Calculated surface energy and band gap of films with (11-20) faces

We calculated the surface energy and band gap of 19 films with (11-20) faces with PBE, using GPAW. The values are collected below.

| crystal | crystal structure | film | surface energy (J/m²) | band gap (eV) |
|---|---|---|---|---|
| Be2Cd2TeS3(11-20) | P3m1 | 3.9 Å | -0.1 | 2.7 |
| GaSe(11-20) | NiAs type | 7.7 Å | 0.1 | 0.7 |
| ZnBeSe2(11-20) | P3m1 | 7.7 Å | 0.3 | 2.7 |
| Ga2InSb2As(11-20) | P3m1 | 6.6 Å | 0.4 | 0.4 |
| AlGaBiSb(11-20) | R3m | 9.0 Å | 0.4 | 0.6 |
| Al2BAs3(11-20) | P3m1 | 3.8 Å | 0.4 | 1.6 |
| Li4SeS(11-20) | R-3m | 6.2 Å | 0.5 | 3.0 |
| CaGe2(11-20) | CdI2 type | 18.3 Å | 0.6 | 0.0 |
| NiAuSn2(11-20) | P-3m1 | 4.2 Å | 0.7 | 0.0 |
| NiPdBiSb(11-20) | P3m1 | 8.3 Å | 0.7 | 0.0 |
| CaGa2(11-20) | P6_3/mmc | 9.0 Å | 1.0 | 0.0 |
| InNiCu(11-20) | P3m1 | 8.4 Å | 1.0 | 0.0 |
| ScGaO3(11-20) | R3c | 5.2 Å | 1.3 | 2.7 |
| HfGa(11-20) | WC type | 7.8 Å | 1.3 | 0.0 |
| CoCu(11-20) | R-3m | 5.0 Å | 1.9 | 0.0 |
| CoRh(11-20) | WC type | 5.3 Å | 2.3 | 0.0 |
| FeCo(11-20) | R-3m | 7.6 Å | 2.4 | 0.0 |
| TaNbN2(11-20) | P-6m2 | 4.4 Å | 3.0 | 0.0 |
| TaNbC2(11-20) | R-3m | 4.7 Å | 3.3 | 0.0 |

- The highest surface energy in the table belongs to TaNbC2(11-20) (3.3 J/m²), the lowest to Be2Cd2TeS3(11-20) (-0.1 J/m²).
- Sorting by surface energy roughly reverses the order by band gap: a higher surface energy mostly goes with a smaller band gap.
- Compare ScGaO3(11-20) and CaGe2(11-20): the surface energy of ScGaO3(11-20) is higher (1.3 J/m² against 0.6 J/m²), while its band gap of 2.7 eV is larger than the 0.0 eV of CaGe2(11-20).
- The same happens for Li4SeS(11-20) compared with GaSe(11-20). With 0.5 J/m² against 0.1 J/m², Li4SeS(11-20) has the higher surface energy of the two, while its band gap (3.0 eV) is larger than that of GaSe(11-20) (0.7 eV).
- The mean surface energy is 2.2 J/m² for the 3 crystals that contain cobalt and 0.9 J/m² for all others.